Crystals that contain arsenic: bulk modulus, maximum zone-centre phonon frequency without LO shift, estimated Vickers hardness and transverse speed of sound from calculations

For 12 crystals that contain arsenic we calculated the bulk modulus, maximum zone-centre phonon frequency without LO shift, estimated Vickers hardness and transverse speed of sound with PET-MAD-S 1.6 in UPET, and the table collects the results.

\begin{tabular}{lrrrrr}
\hline
crystal & structure & bulk modulus (GPa) & max. phonon at Γ, no LO shift (cm⁻¹) & estimated Vickers hardness (GPa) & transverse speed of sound (km/s) \\
\hline
GaBAsP & P3m1 & 98 & 664.02 & 10.34 & 3.85 \\
Al3B2As3P2 & Imm2 & 91 & 646.68 & 9.36 & 4.17 \\
Al3B2Sb3As2 & R3m & 69 & 605.30 & 6.08 & 2.97 \\
InBSbAs & Pm & 70 & 541.99 & 4.76 & 2.32 \\
In3AsPN & P3m1 & 75 & 512.98 & 4.65 & 2.34 \\
Al7AsP6 & Cm & 78 & 442.94 & 7.04 & 4.27 \\
Al4Sb2AsP & P3m1 & 61 & 417.50 & 5.06 & 3.00 \\
AlGa3SbAs3 & Pmm2 & 61 & 369.24 & 5.75 & 2.76 \\
AlAs & zinc blende & 68 & 353.05 & 6.05 & 3.29 \\
Ga2InAsP2 & Imm2 & 69 & 349.33 & 6.02 & 2.90 \\
GaIn6As5P2 & R3m & 59 & 322.31 & 4.10 & 2.27 \\
AlIn2SbAs2 & P3m1 & 54 & 321.74 & 3.83 & 2.22 \\
\hline
\end{tabular}

As a rough pattern, crystals with a higher transverse speed of sound also tend to have a higher estimated Vickers hardness, though not every pair follows it. Not every pair fits. For Al7AsP6 the transverse speed of sound is 4.27 km/s and for GaBAsP it is 3.85 km/s, so Al7AsP6 is ahead there. Its estimated Vickers hardness, however, is lower: 7.04 GPa for Al7AsP6, 10.34 GPa for GaBAsP. The same thing happens with Al4Sb2AsP and Ga2InAsP2. Al4Sb2AsP has a higher transverse speed of sound than Ga2InAsP2 (3.00 km/s versus 2.90 km/s), and still its estimated Vickers hardness is lower, 5.06 GPa compared with 6.02 GPa.